**Calculated maximum zone-centre phonon frequency without LO shift and bulk modulus of crystals that contain germanium**

For 12 crystals that contain germanium, we calculated the maximum zone-centre phonon frequency without LO shift and bulk modulus with PBE as implemented in Quantum ESPRESSO. The calculations do not provide the mean atomic mass. It is obtained from the formula of each crystal.

| crystal | structure | max. phonon at Γ, no LO shift (cm⁻¹) | bulk modulus (GPa) | mean atomic mass (u) |
|---|---|---|---|---|
| SiGeO4 | Cmmm | 847 | 238.81 | 27.45 |
| SiGe5N8 | I-4 | 844 | 193.18 | 35.95 |
| MgGeN2 | R3m | 797 | 128.34 | 31.24 |
| GeSnO4 | Cmmm | 747 | 187.71 | 42.56 |
| Na2ZnGeO4 | C2/m | 567 | 109.86 | 31.00 |
| SiGe | P3m1 | 475 | 74.37 | 50.36 |
| NiRuSiGe | P2_1 | 362 | 178.26 | 65.12 |
| WSiGe | I4mm | 356 | 193.40 | 94.85 |
| SiGe | NiAs type | 254 | 73.14 | 50.36 |
| GeSn | zinc blende | 217 | 45.40 | 95.67 |
| RuGe | CsCl type | 154 | 212.26 | 86.85 |
| GeSn | NiAs type | 131 | 47.11 | 95.67 |

The mean atomic mass mostly decreases as the maximum zone-centre phonon frequency without LO shift increases, so a higher maximum zone-centre phonon frequency without LO shift usually means a lower mean atomic mass. The tendency does not hold for SiGe5N8 and Na2ZnGeO4. Although SiGe5N8 has a higher maximum zone-centre phonon frequency without LO shift, 844 cm⁻¹ compared with 567 cm⁻¹, its mean atomic mass of 35.95 u is higher than the 31.00 u of Na2ZnGeO4. Of all crystals listed, SiGeO4 has the highest maximum zone-centre phonon frequency without LO shift (847 cm⁻¹), while GeSn (NiAs type) has the lowest maximum zone-centre phonon frequency without LO shift (131 cm⁻¹).